For 8 crystals that contain selenium, the band gap and effective electron mass were calculated with LDA, using GPAW, and are summarised in the table. The geometries were taken from an earlier relaxation with rVV10.

| crystal | structure | band gap (eV) | electron mass (mₑ) |
|---|---|---|---|
| Mo2SeS3 | P3m1 | 0.648 | 0.670 |
| Mo4Te3Se4S | Pm | 0.642 | 0.677 |
| Ge3SnSe2S2 | Pm | 0.901 | 0.314 |
| PtSe2O5 | C2/c | 0.511 | 1.578 |
| WMo3Se8 | P-6m2 | 0.789 | 0.619 |
| Sn3Se2S4 | P-3m1 | 0.589 | 0.334 |
| Pb4TeSeS2 | Pm | 0.324 | 0.236 |
| Sn4TeSeS2 | Pm | 0.516 | 0.351 |

For Ge3SnSe2S2, a band gap of 0.901 eV is obtained, the largest in the table. The smallest, 0.324 eV, is obtained for Pb4TeSeS2. For the crystals listed, the band gap shows no clear dependence on the effective electron mass. Averaged over the 3 crystals that contain tellurium, the band gap is 0.494 eV. For the remaining crystals the average is 0.688 eV.